This table collects calculated values for 9 films that contain selenium. The properties shown are minimum direct gap, electron affinity and ionisation energy, and every value comes from r2SCAN+rVV10 calculations in the unnamed code. The atomic positions and cell shapes come from an earlier relaxation with r2SCAN.

```
crystal               crystal structure    film  minimum direct gap (eV)  electron affinity (eV)  ionisation energy (eV)
FeAsSe(001)                      P2_1/c  10.8 Å                      0.2                   5.033                     5.2
BeAg2SnSe4(100)                     I-4   5.9 Å                      0.5                   5.321                     5.5
Cu2GeSe3(010)                        Cc  11.9 Å                      0.3                   4.616                     4.9
MgZnSe2(10-10)                     R-3m   6.6 Å                      1.1                   4.458                     5.1
CdHg2Te2Se(11-20)                  P3m1   4.6 Å                      1.8                   3.673                     5.4
Zn2SeS(11-20)                      P3m1   9.7 Å                      2.7                   3.453                     6.1
Cd2Hg3Te3Se2(010)                    Cm   9.2 Å                      1.2                   4.300                     5.5
Zn2CdHg3Se3S3(10-10)               P31m  12.4 Å                      1.3                   4.645                     5.9
GaInAg2Se4(100)                     I-4  15.0 Å                      0.8                   5.247                     5.9
```

Comparing any two crystals in the table, the one with the larger electron affinity will usually have the smaller minimum direct gap. This is a general pattern rather than a rule without exceptions. One exception is given by BeAg2SnSe4(100) and FeAsSe(001), with values of electron affinity of 5.321 eV and 5.033 eV and values of minimum direct gap of 0.5 eV and 0.2 eV. Here the crystal with the larger electron affinity, BeAg2SnSe4(100), has the larger minimum direct gap. Let us look at one more case that does not follow the pattern. For Zn2CdHg3Se3S3(10-10) the electron affinity is 4.645 eV and for MgZnSe2(10-10) it is 4.458 eV, so Zn2CdHg3Se3S3(10-10) has the larger electron affinity. Even so, its minimum direct gap of 1.3 eV is larger than the value of 1.1 eV for MgZnSe2(10-10). The crystal with the largest electron affinity is BeAg2SnSe4(100) (5.321 eV), and the one with the smallest electron affinity is Zn2SeS(11-20) (3.453 eV).